Calculated surface energy, electron affinity and minimum direct gap across films with (11-20) faces

Below are 7 films with (11-20) faces. For each one the table gives the surface energy, electron affinity and minimum direct gap, as calculated with PBE in GPAW.

| crystal | crystal structure | film | surface energy (J/m²) | electron affinity (eV) | minimum direct gap (eV) |
|---|---|---|---|---|---|
| MgZnSeS(11-20) | P3m1 | 4.1 Å | 0.348 | 3.2 | 3.08 |
| MgZnSe2(11-20) | P3m1 | 10.4 Å | 0.345 | 3.7 | 2.17 |
| CdTe(11-20) | wurtzite | 11.7 Å | 0.177 | 3.9 | 1.43 |
| ZnO(11-20) | wurtzite | 8.2 Å | 0.895 | 4.8 | 1.33 |
| GaSb(11-20) | wurtzite | 8.8 Å | 0.381 | 3.8 | 1.16 |
| GaBSb2(11-20) | R3m | 4.0 Å | 0.339 | 4.1 | 1.06 |
| Ge2SnTe2Se(11-20) | P3m1 | 8.5 Å | 0.214 | 4.1 | 0.86 |

The largest minimum direct gap in the table belongs to MgZnSeS(11-20) (3.08 eV). The smallest minimum direct gap belongs to Ge2SnTe2Se(11-20) (0.86 eV). On the whole, electron affinity and minimum direct gap pull in opposite directions here: where the electron affinity is larger, the minimum direct gap is usually smaller. Exceptions exist. Take ZnO(11-20): its electron affinity, 4.8 eV, is larger than that of GaBSb2(11-20), 4.1 eV. Yet its minimum direct gap, 1.33 eV, is larger than that of GaBSb2(11-20), 1.06 eV. On average, the minimum direct gap is 2.19 eV for the 3 crystals that contain zinc, and 1.13 eV for the others.